## Calculated values of effective electron mass and band gap, crystals that contain molybdenum

The table lists the effective electron mass and band gap of 7 crystals that contain molybdenum, calculated with LDA in GPAW. All structures had previously been relaxed with rev-vdW-DF2. No calculation is needed for the mean atomic mass, which is fixed by the formula.

| crystal | mean atomic mass (u) | electron mass (mₑ) | band gap (eV) |
|---|---|---|---|
| W3MoSe8 (P-6m2) | 106.6 | 0.53 | 0.88 |
| WMoSe4 (P-3m1) | 99.3 | 0.57 | 0.82 |
| WMoO4 (P-3m1) | 57.3 | 0.65 | 0.37 |
| W2Mo2Te7Se (P3m1) | 127.6 | 0.55 | 0.53 |
| CrMoSe4 (P-6m2) | 77.3 | 1.40 | 0.36 |
| Mo2Te3Se (P-6m2) | 108.9 | 0.66 | 0.33 |
| WMoTe4 (P-3m1) | 131.7 | 0.49 | 0.71 |

The band gap mostly decreases as the effective electron mass increases, with some exceptions. One exception is W3MoSe8 compared with WMoTe4. Its effective electron mass of 0.53 mₑ exceeds the 0.49 mₑ of WMoTe4, while its band gap of 0.88 eV is larger than the 0.71 eV of WMoTe4. At 0.88 eV, the band gap of W3MoSe8 is the largest in the set. The band gap of Mo2Te3Se, 0.33 eV, is the smallest.